# Calculated electronic permittivity and mean nearest-neighbour distance of crystals of space group I4/mmm

For 15 crystals of space group I4/mmm, the electronic permittivity and mean nearest-neighbour distance were calculated with PBE using Quantum ESPRESSO. The results are given below. The mean atomic mass in the table is taken from the chemical formula, not from the calculations.

| crystal | mean atomic mass (u) | electronic relative permittivity | mean nearest-neighbour distance (Å) |
|---|---|---|---|
| MgC2 | 16.11 | 4.43 | 1.568 |
| CaC2 | 21.37 | 3.97 | 1.696 |
| SrC2 | 37.21 | 3.55 | 1.765 |
| Al2O3 | 20.39 | 2.71 | 1.781 |
| Li2PdH4 | 17.76 | 4.83 | 1.812 |
| Li2PtH4 | 30.43 | 4.65 | 1.817 |
| BaC2 | 53.78 | 3.47 | 1.840 |
| Na2PtH4 | 35.01 | 3.46 | 1.903 |
| BaO2 | 56.44 | 3.52 | 1.912 |
| Na2HgO2 | 55.71 | 3.61 | 2.138 |
| Ba2HfO4 | 73.88 | 4.32 | 2.257 |
| Ba2ZrO4 | 61.41 | 4.47 | 2.273 |
| Ba2PbO4 | 77.98 | 5.18 | 2.296 |
| Cs2HgPdCl6 | 78.55 | 4.25 | 2.647 |
| Na4BrCl3 | 34.78 | 2.57 | 2.861 |

In these data, the electronic permittivity gives no clear indication of the mean atomic mass. MgC2 and Ba2ZrO4 have nearly the same electronic permittivity (4.43 and 4.47), but their mean atomic mass differs clearly: 16.11 u against 61.41 u.

Moving down the group in the series MgC2 4.43, CaC2 3.97, SrC2 3.55, BaC2 3.47, the electronic permittivity drops at each step. Ba2PbO4 shows the highest electronic permittivity, 5.18, while Na4BrCl3 shows the lowest electronic permittivity, 2.57.